In this section we turn to 10 point defects in crystals that contain oxygen, whose maximum atomic spin moment and maximum gap near the Fermi level were calculated with PBEsol using VASP 6.6.1 and are set out in the table below.

| crystal | crystal structure | defect | max. spin moment of an atom (μB) | max. gap near the Fermi level (eV) |
|---|---|---|---|---|
| SrTiO3 | P4/mmm | 16.7% N, +1% biaxial strain in the (001) plane | 0.444 | 0.705 |
| AlGaO3 | C2/m | Zn-doped, cell of 30 atoms | 0.129 | 3.313 |
| Sc3InO6 | R3 | Pb-doped, cell of 40 atoms | 0.235 | 1.951 |
| NiO | R-3m | O vacancy, cell of 27 atoms | 1.263 | 0.383 |
| ScInCdO4 | R3m | far pair of N dopants, cell of 28 atoms | 0.468 | 0.367 |
| HfO2 | P2_1/c | 25% Cu | 0.337 | 3.559 |
| SiSn3O8 | Cmmm | N-doped, cell of 24 atoms | 0.565 | 0.956 |
| Ba3Si6N4O9 | P3 | N vacancy (site 1 of 2), cell of 43 atoms | 0.093 | 3.017 |
| SnSiO4 | P2_1 | P-doped, cell of 24 atoms | 0.378 | 1.063 |
| TiSi2O6 | C2 | Ag-doped, cell of 36 atoms | 0.153 | 2.547 |

Among these crystals the maximum gap near the Fermi level is largest for HfO2 with 25% Cu, at 3.559 eV, and smallest for ScInCdO4 (far pair of N dopants), at 0.367 eV. The maximum atomic spin moment broadly moves against the maximum gap near the Fermi level, so that crystals whose maximum gap near the Fermi level is larger tend to have a maximum atomic spin moment that is smaller. A departure from this tendency is seen for HfO2 with 25% Cu and the N vacancy in Ba3Si6N4O9. Of the two, HfO2 with 25% Cu has the larger maximum gap near the Fermi level, 3.559 eV compared with 3.017 eV, whereas its maximum atomic spin moment, 0.337 μB, is larger than the 0.093 μB of the N vacancy in Ba3Si6N4O9.